# Calculated defect formation energy and density of states near the Fermi level of gold vacancies in crystals that contain gold

In this round I calculated defect formation energy and density of states near the Fermi level for 11 gold vacancies in crystals that contain gold using GPAW with PBEsol, and I list the values here.

```
crystal  crystal structure                                                               defect  defect formation energy (eV)  DOS within 0.4 eV of the Fermi level (states/eV per atom)
MgAuSb               I-4m2  Au vacancy, −2% biaxial strain in the (001) plane, cell of 23 atoms                         0.714                                                      0.158
AgAu2                 Immm                                         Au vacancy, cell of 26 atoms                         0.611                                                      0.242
Ag7Au                 Pmm2                                         Au vacancy, cell of 31 atoms                         0.987                                                      0.275
CdAu                  R-3m                                         Au vacancy, cell of 31 atoms                         0.527                                                      0.295
InAu3                 Pmmn                           Au vacancy (site 1 of 2), cell of 31 atoms                         0.391                                                      0.309
Au2PbP2               Cmcm                           Au vacancy (3-fold site), cell of 29 atoms                         0.685                                                      0.314
Mg6AgAu             P4/mmm                                         Au vacancy, cell of 31 atoms                         2.175                                                      0.334
SrAu5               P6/mmm                           Au vacancy (6-fold site), cell of 35 atoms                         0.578                                                      0.345
In2Au         antifluorite                                         Au vacancy, cell of 23 atoms                         0.532                                                      0.349
AuBiTe4               P2/m                                         Au vacancy, cell of 23 atoms                         0.757                                                      0.375
Na4MgAu               I422                                         Au vacancy, cell of 23 atoms                         1.323                                                      0.411
```

The Au vacancy in Na4MgAu comes out with the highest density of states near the Fermi level in the table, 0.411 states/eV per atom, while the lowest density of states near the Fermi level, 0.158 states/eV per atom, belongs to the Au vacancy in MgAuSb. As far as these results go, there is no clear link between defect formation energy and density of states near the Fermi level.

Each defect here is neutral, and its energy assumes that atoms are exchanged with the pure elements.